Elastic constant C11, estimated Vickers hardness and mean nearest-neighbour distance of crystals of space group R3m that contain phosphorus

For each of 9 crystals of space group R3m that contain phosphorus, the elastic constant C11, estimated Vickers hardness and mean nearest-neighbour distance were calculated with PET-OMat-S in UPET 0.3.1 and entered in the table below.

```
crystal     C11 (GPa)  estimated Vickers hardness (GPa)  mean nearest-neighbour distance (Å)
Al4PN3          242.2                             11.89                               1.9590
AlGa6P4N3       163.1                              8.37                               2.1221
Al4GaP5         153.1                              7.25                               2.3838
Ga4InP5         134.5                              6.59                               2.3961
Al7As3P4        140.6                              6.53                               2.4048
Ga5As4P         122.6                              6.01                               2.4563
Al3In2P5        129.1                              5.86                               2.4128
Al4As2PN        113.4                              4.79                               2.2370
AlIn4Sb2P3       80.2                              3.58                               2.6112
```

The elastic constant C11 and the mean nearest-neighbour distance broadly run against each other: crystals whose elastic constant C11 is higher mostly have a smaller mean nearest-neighbour distance. Al7As3P4 and Al4As2PN do not fit the pattern. With 140.6 GPa, Al7As3P4 has a higher elastic constant C11 than Al4As2PN with 113.4 GPa, yet the mean nearest-neighbour distance of Al7As3P4 (2.4048 Å) is larger than that of Al4As2PN (2.2370 Å). The mean nearest-neighbour distance ranges from 1.9590 Å for Al4PN3 to 2.6112 Å for AlIn4Sb2P3.